**Computed density, volume per atom and maximum zone-centre phonon frequency without LO shift for crystals of four elements**

I calculated the density, volume per atom and maximum zone-centre phonon frequency without LO shift of 14 crystals of four elements with PET-OMat-S, running UPET 0.3.1, and set out the values in the table below. Whether all of these crystals can be synthesised is not something these calculations reveal, and some of them exist only on paper.

```json
[
  {"crystal": "Zr2HfCrF12", "structure": "R-3m", "density (g/cm³)": 3.624, "volume per atom (Å³)": 18.35, "max. phonon at Γ, no LO shift (cm⁻¹)": 565.90},
  {"crystal": "Sc2MnFeO6", "structure": "R3", "density (g/cm³)": 4.379, "volume per atom (Å³)": 11.25, "max. phonon at Γ, no LO shift (cm⁻¹)": 603.74},
  {"crystal": "AlGa2BiP4", "structure": "Pm", "density (g/cm³)": 4.471, "volume per atom (Å³)": 23.18, "max. phonon at Γ, no LO shift (cm⁻¹)": 411.99},
  {"crystal": "MgCdMo2O8", "structure": "P2", "density (g/cm³)": 5.204, "volume per atom (Å³)": 12.14, "max. phonon at Γ, no LO shift (cm⁻¹)": 807.62},
  {"crystal": "In4Sb2PN", "structure": "Pmm2", "density (g/cm³)": 5.590, "volume per atom (Å³)": 27.77, "max. phonon at Γ, no LO shift (cm⁻¹)": 334.12},
  {"crystal": "Ba2ZrMnO6", "structure": "P4/mmm", "density (g/cm³)": 6.171, "volume per atom (Å³)": 13.91, "max. phonon at Γ, no LO shift (cm⁻¹)": 627.19},
  {"crystal": "Zr2NbMoB8", "structure": "Pmmm", "density (g/cm³)": 6.560, "volume per atom (Å³)": 9.66, "max. phonon at Γ, no LO shift (cm⁻¹)": 772.10},
  {"crystal": "Cd7Te3Se3S", "structure": "Cm", "density (g/cm³)": 6.610, "volume per atom (Å³)": 25.82, "max. phonon at Γ, no LO shift (cm⁻¹)": 193.46},
  {"crystal": "La2TiBiO6", "structure": "P4/mmm", "density (g/cm³)": 6.910, "volume per atom (Å³)": 15.16, "max. phonon at Γ, no LO shift (cm⁻¹)": 683.33},
  {"crystal": "KLaHf2O6", "structure": "Amm2", "density (g/cm³)": 7.444, "volume per atom (Å³)": 14.07, "max. phonon at Γ, no LO shift (cm⁻¹)": 755.90},
  {"crystal": "ZrHf2TiO8", "structure": "P-42m", "density (g/cm³)": 7.882, "volume per atom (Å³)": 10.96, "max. phonon at Γ, no LO shift (cm⁻¹)": 724.29},
  {"crystal": "TaNbWSi6", "structure": "P2", "density (g/cm³)": 8.052, "volume per atom (Å³)": 14.35, "max. phonon at Γ, no LO shift (cm⁻¹)": 412.56},
  {"crystal": "Gd2Fe3Ru3Si4", "structure": "P2/m", "density (g/cm³)": 8.117, "volume per atom (Å³)": 15.30, "max. phonon at Γ, no LO shift (cm⁻¹)": 441.67},
  {"crystal": "ZrPd6Si3Ge3", "structure": "P-6m2", "density (g/cm³)": 8.123, "volume per atom (Å³)": 16.23, "max. phonon at Γ, no LO shift (cm⁻¹)": 384.54}
]
```

I find that maximum zone-centre phonon frequency without LO shift and volume per atom tend to move in opposite directions: where the maximum zone-centre phonon frequency without LO shift is higher, the volume per atom is usually smaller. I note an exception in KLaHf2O6 and Sc2MnFeO6. Although KLaHf2O6 has a higher maximum zone-centre phonon frequency without LO shift (755.90 cm⁻¹) than Sc2MnFeO6 (603.74 cm⁻¹), its volume per atom of 14.07 Å³ is larger than the 11.25 Å³ found for Sc2MnFeO6. Zr2HfCrF12 and TaNbWSi6 also run against the tendency: the maximum zone-centre phonon frequency without LO shift is 565.90 cm⁻¹ for Zr2HfCrF12 and 412.56 cm⁻¹ for TaNbWSi6, yet the volume per atom is 18.35 Å³ for Zr2HfCrF12 and 14.35 Å³ for TaNbWSi6, so the volume per atom of Zr2HfCrF12 is larger. Averaged over the 6 crystals that contain oxygen, the maximum zone-centre phonon frequency without LO shift is 700.35 cm⁻¹. For the remaining crystals the mean is 439.54 cm⁻¹. Of the crystals in the table, MgCdMo2O8 has the highest maximum zone-centre phonon frequency without LO shift, 807.62 cm⁻¹, and Cd7Te3Se3S the lowest, 193.46 cm⁻¹. Similar maximum zone-centre phonon frequencies without LO shift do not imply similar volumes per atom, as AlGa2BiP4 and TaNbWSi6 show: 411.99 cm⁻¹ and 412.56 cm⁻¹ in maximum zone-centre phonon frequency without LO shift, but 23.18 Å³ and 14.35 Å³ in volume per atom.